# Crystals of space group P3m1: longitudinal speed of sound and lattice parameter a

For 6 crystals of space group P3m1, longitudinal speed of sound and lattice parameter a were calculated with vdW-DF-C09, using SIESTA 5.4.2.

| crystal | longitudinal speed of sound (km/s) | a (Å) |
|---|---|---|
| BaCd2TeC | 3.7 | 4.30 |
| Ga2InSbAs2 | 4.1 | 4.24 |
| Zn2TeSe | 4.1 | 4.15 |
| Ge3Te2Se | 4.1 | 4.15 |
| Ge3C | 5.2 | 3.63 |
| GaBP2 | 7.5 | 3.52 |

A lower longitudinal speed of sound is mostly found in crystals whose lattice parameter a is larger. The highest longitudinal speed of sound belongs to GaBP2 (7.5 km/s), the lowest to BaCd2TeC (3.7 km/s).